# Comparing volume per atom, Poisson's ratio and elastic constant C33 across crystals of space group R-3m

Below are 11 crystals of space group R-3m. Their volume per atom, Poisson's ratio and elastic constant C33 come from calculations with PET-MAD-S 1.6+D3(BJ) in UPET.

```
crystal,volume per atom (Å³),Poisson's ratio,C33 (GPa)
Si3Ge3N8,8.899,0.19,662
MgGeN2,9.231,0.20,494
Sc3Al4InN8,9.775,0.20,538
Sc2Al2GaN5,9.539,0.21,551
ScAl2InN4,9.957,0.22,519
MgCl2,22.143,0.24,23
Bi2Te3,35.006,0.27,36
ScInS2,22.434,0.27,111
La2SeCl2F2,22.217,0.28,47
ZnGeN2,9.374,0.29,445
Hf3Si3N8,10.589,0.34,491
```

There is a trend in the table. Crystals with a higher elastic constant C33 tend to have a smaller volume per atom. The trend does not hold for ScAl2InN4 and ZnGeN2. ScAl2InN4 has an elastic constant C33 of 519 GPa and ZnGeN2 one of 445 GPa. Still, the volume per atom of ScAl2InN4 is larger: 9.957 Å³ against 9.374 Å³. The same happens with Sc3Al4InN8 and MgGeN2. Sc3Al4InN8 has a higher elastic constant C33 than MgGeN2, 538 GPa compared with 494 GPa. Its volume per atom is larger, though: 9.775 Å³ compared with 9.231 Å³. The elastic constant C33 is highest for Si3Ge3N8, at 662 GPa. It is lowest for MgCl2, at 23 GPa. The 7 crystals that contain nitrogen have a mean elastic constant C33 of 529 GPa. For the rest, the mean is 54 GPa.